We calculated the volume per atom and lattice parameter c of 12 crystals of space group R3 that contain oxygen with BLYP, using SIESTA 5.4.2. The results are shown in the table below.

| crystal | volume per atom (Å³) | c (Å) |
|---|---|---|
| KNaTaNbO6 | 13.3 | 14.085 |
| ScGa2BiO6 | 12.6 | 14.348 |
| Mn2CdSnO6 | 12.4 | 14.508 |
| Hf2AlCuO6 | 11.6 | 13.946 |
| Mn2FeSnO6 | 11.5 | 14.023 |
| Mn2NiSnO6 | 11.3 | 14.052 |
| HfTiAlCuO6 | 11.0 | 13.862 |
| Al3BiO6 | 10.8 | 13.730 |
| Ti2AlCuO6 | 10.4 | 13.813 |
| CrFe3O6 | 10.4 | 13.965 |
| V3CrO6 | 10.3 | 13.973 |
| Mn3CrO6 | 10.3 | 13.799 |

On average, the volume per atom is 10.3 Å³ for the 3 crystals that contain chromium and 11.7 Å³ for all the others. There is a tendency in the table: where the volume per atom is larger, the lattice parameter c is usually larger as well. It is a tendency, not a strict law, so some crystals may not follow it. We can see an exception when we compare Al3BiO6 with V3CrO6. Al3BiO6 has the larger volume per atom (10.8 Å³ against 10.3 Å³), and yet its lattice parameter c of 13.730 Å is smaller than the 13.973 Å of V3CrO6. Likewise, KNaTaNbO6 and Mn2CdSnO6 do not fit the tendency. The volume per atom of KNaTaNbO6 (13.3 Å³) is larger than that of Mn2CdSnO6 (12.4 Å³), while the lattice parameter c of KNaTaNbO6 (14.085 Å) is smaller than the lattice parameter c of Mn2CdSnO6 (14.508 Å).